### Worked example: the ionisation energy, minimum direct gap and electron affinity of films that contain oxygen

For 8 films that contain oxygen, the ionisation energy, minimum direct gap and electron affinity were computed with vdW-DF-cx. The program used was VASP. The table summarises the results. The geometry of each crystal was fixed in advance by a relaxation with PBE.

| crystal | crystal structure | film | ionisation energy (eV) | minimum direct gap (eV) | electron affinity (eV) |
|---|---|---|---|---|---|
| ZnO(10-10) | wurtzite | 5.7 Å | 5.983 | 1.298 | 4.685 |
| HfSnO4(101) | I4_1/amd | 9.7 Å | 6.483 | 1.901 | 4.583 |
| MgTiO3(0001) | R-3 | 18.7 Å | 4.428 | 2.082 | 2.377 |
| MgPbO2(100) | P4/nmm | 6.4 Å | 5.601 | 2.194 | 3.474 |
| YNbO4(001) | P2/c | 10.6 Å | 7.292 | 3.497 | 3.865 |
| ZrO2(100) | P4_2/nmc | 3.6 Å | 6.357 | 3.704 | 2.757 |
| SiGeO4(110) | C222_1 | 5.1 Å | 8.525 | 4.136 | 4.442 |
| AlPO4(001) | P2_1 | 13.5 Å | 7.903 | 4.485 | 3.418 |

Of the crystals in the table, AlPO4(001) has the largest minimum direct gap, 4.485 eV, and ZnO(10-10) has the smallest, 1.298 eV. In most cases, a crystal whose ionisation energy is higher also has a minimum direct gap that is larger. The tendency does not hold for every pair. Compare ZnO(10-10) and MgTiO3(0001): ZnO(10-10) has the higher ionisation energy (5.983 eV against 4.428 eV), while its minimum direct gap is smaller (1.298 eV against 2.082 eV). HfSnO4(101) and MgPbO2(100) likewise do not follow the pattern. Of the two, HfSnO4(101) has the higher ionisation energy (6.483 eV, compared with 5.601 eV for MgPbO2(100)). Its minimum direct gap, however, is smaller, with 1.901 eV for HfSnO4(101) and 2.194 eV for MgPbO2(100). A similar ionisation energy does not imply a similar minimum direct gap, as HfSnO4(101) (6.483 eV, 1.901 eV) and ZrO2(100) (6.357 eV, 3.704 eV) show.